The table covers 9 crystals of space group P3m1. Their density and mean nearest-neighbour distance were not measured but calculated, using LDA as implemented in CP2K. Unlike the other columns, the mean atomic mass came directly from the formula of each crystal. Since LDA usually underestimates volumes slightly, the densities it gives are usually slightly too high.

```
crystal,density (g/cm³),mean nearest-neighbour distance (Å),mean atomic mass (u)
Cd2HgTe2Se,6.6,2.7113,126.60
ZnHgSeS,6.8,2.4238,94.25
CaGaGeH,4.7,2.0515,45.86
GaIn2N3,6.8,2.0366,56.90
Zn2CdSe3,5.6,2.4483,80.01
Si3Ge2Sn,4.3,2.3962,58.04
Mg5HgS6,3.1,2.4521,42.87
VMoTe2Se2,7.1,2.5535,93.34
AgInTe2,6.1,2.7262,119.47
```

Of all entries, AgInTe2 had the largest mean nearest-neighbour distance, at 2.7262 Å, and GaIn2N3 the smallest, at 2.0366 Å. In most pairs of crystals, the one with the higher mean atomic mass also had the larger mean nearest-neighbour distance. Si3Ge2Sn and Mg5HgS6 did not fit this. The mean atomic mass of Si3Ge2Sn was higher (58.04 u against 42.87 u), but its mean nearest-neighbour distance, 2.3962 Å, was smaller than the 2.4521 Å of Mg5HgS6.